Here we report the elastic constant C44 and transverse speed of sound for 12 crystals of four elements, all calculated with CHGNet 0.3.0 using the chgnet package.

```
crystal     structure  C44 (GPa)  transverse speed of sound (km/s)
Ba2TaFeO6      P4/mmm      62.59                               3.0
BaHfSO2        P4/mmm      26.21                               2.6
Ti3WPb3O12         R3      10.92                               1.1
TiAl2BiO6          R3      44.79                               2.7
Sr3CoIrO6        R-3c      26.46                               2.1
K2NaInF6        Fm-3m      12.53                               2.2
MgCdCo4O6        P3m1      16.49                               1.9
BaCoCO2        P4/mmm      48.72                               3.1
Ba2VFeO6       P4/mmm      66.13                               3.2
K2NaAlF6        Fm-3m      24.04                               2.9
La2ScAlO6      P4/mmm      61.91                               3.5
Sr2VGaO6        Fm-3m      78.69                               3.4
```

A higher transverse speed of sound generally goes with a higher elastic constant C44 in this table. K2NaAlF6 and Sr3CoIrO6 run against this tendency: K2NaAlF6 has the higher transverse speed of sound (2.9 km/s against 2.1 km/s), yet its elastic constant C44 is lower (24.04 GPa against 26.46 GPa). The table's highest transverse speed of sound belongs to La2ScAlO6 (3.5 km/s), its lowest to Ti3WPb3O12 (1.1 km/s).

Calculations of this kind cannot tell whether every crystal here can be made. Some of them exist only on paper.